Calculated effective electron mass and density for crystals that contain bismuth

Each of the 10 crystals that contain bismuth in the table was calculated with PBEsol in VASP, and the columns give the effective electron mass and density that came out.

| crystal | electron mass (mₑ) | density (g/cm³) |
|---|---|---|
| KNa2BiF6 (Fm-3m) | 1.422 | 3.3 |
| Li4TaNb2BiO12 (C2) | 0.618 | 5.3 |
| GaBiO3 (R3c) | 0.608 | 9.0 |
| VFeBi (half-Heusler) | 0.568 | 10.4 |
| TaAl2BiO8 (P2) | 0.556 | 7.6 |
| NaHf2BiO6 (I-42m) | 0.463 | 8.8 |
| Ga2InBiO6 (R3) | 0.429 | 8.0 |
| NbPb2BiO6 (I4/m) | 0.388 | 9.1 |
| NaBiO3 (R-3) | 0.350 | 6.4 |
| SnPbBi2Cl2O4 (Amm2) | 0.316 | 7.8 |

The density spans the range from 3.3 g/cm³ for KNa2BiF6 to 10.4 g/cm³ for VFeBi. Taken side by side, the effective electron mass and the density of these crystals scatter without a clear pattern. The 3 crystals that contain sodium have a mean density of 6.2 g/cm³, the others one of 8.2 g/cm³.